### Fermi velocities of crystals that contain tin

Below are 13 crystals that contain tin. The columns give their Fermi velocities. These values come from PBE calculations in GPAW 26.7.0. The structures used here come from a relaxation with PBEsol. The mean atomic mass is not a calculated result. It follows from the formula.

```
crystal     structure  mean atomic mass (u)  mean Fermi velocity (×10⁵ m/s)
Al3Sn          I4/mmm                    50                           13.02
SiSn        rock salt                    73                           12.73
CuSn3            C2/m                   105                           11.43
PtSn        NiAs type                   157                            9.70
NaSn2            Fmmm                    87                            9.38
PtSn2        fluorite                   144                            8.90
ZnSnTe2          R-3m                   110                            7.70
AgAu2Sn         P-6m2                   155                            7.66
AlAuSn2         P-3m1                   115                            7.38
ZnSnBi2           R3m                   151                            6.02
HgSnS2           R-3m                    96                            5.59
MnPtSn   half-Heusler                   123                            5.22
V2GeSn           Pmmm                    73                            3.57
```

The highest Fermi velocity belongs to Al3Sn, with 13.02 ×10⁵ m/s. The lowest belongs to V2GeSn, with 3.57 ×10⁵ m/s. In this table, the Fermi velocity and the mean atomic mass show no clear relation.